The following table collects calculated volume per atom and net spin moment per atom for 19 crystals of three elements. We obtain them with PBE+U in VASP. Unlike the other columns, the mean atomic mass comes from the formula alone, not from the calculations.

```
crystal    structure  mean atomic mass (u)  volume per atom (Å³)  net moment per atom (μB)
Cr3CoO6           Pc                  31.1                  9.87                      0.30
HfCrO4        P2_1/c                  49.1                 11.25                      0.33
Cr8TlO13         R-3                  37.7                 11.37                      1.04
Sc2Mn3O8        Cmce                  29.4                 11.60                      0.85
ScMn2F8        I-42m                  27.9                 11.99                      0.82
GdNi4P2     P4_2/mnm                  64.9                 13.11                      1.02
Mn5InO7     P6_3/mmc                  38.6                 13.45                      0.00
K2V4O9          C2/m                  28.4                 13.56                      0.27
Gd3TaO7       C222_1                  69.5                 14.18                      1.91
Sr4V2O9       P6_3/m                  39.8                 14.97                      0.00
In2Fe4O9        Pbam                  39.8                 15.50                      0.00
RbCo2F5         Imma                  37.3                 15.88                      0.00
Eu2CrC2         Pnma                  76.0                 19.48                      2.67
Gd4Ir3Ge8       Pmm2                 119.1                 20.52                      0.01
Gd2Ga3Ge4       Cmce                  90.5                 20.53                      0.00
Gd2HgSi3      P6/mmm                  99.9                 21.11                      0.00
Eu3Tl4Si6      P-3m1                 110.9                 26.00                      1.63
EuPdPb          Pnma                 155.2                 26.14                      2.38
Gd4HfSb9        P4/n                 136.0                 28.51                      0.00
```

The volume per atom ranges from 9.87 Å³ for Cr3CoO6 to 28.51 Å³ for Gd4HfSb9. As a rule, the mean atomic mass is higher where the volume per atom is larger. K2V4O9 runs against this tendency: its volume per atom is larger than that of HfCrO4 (13.56 Å³ against 11.25 Å³), yet its mean atomic mass is lower (28.4 u against 49.1 u). If we average over the 3 crystals that contain europium, we obtain a volume per atom of 23.87 Å³. The remaining crystals give 15.46 Å³.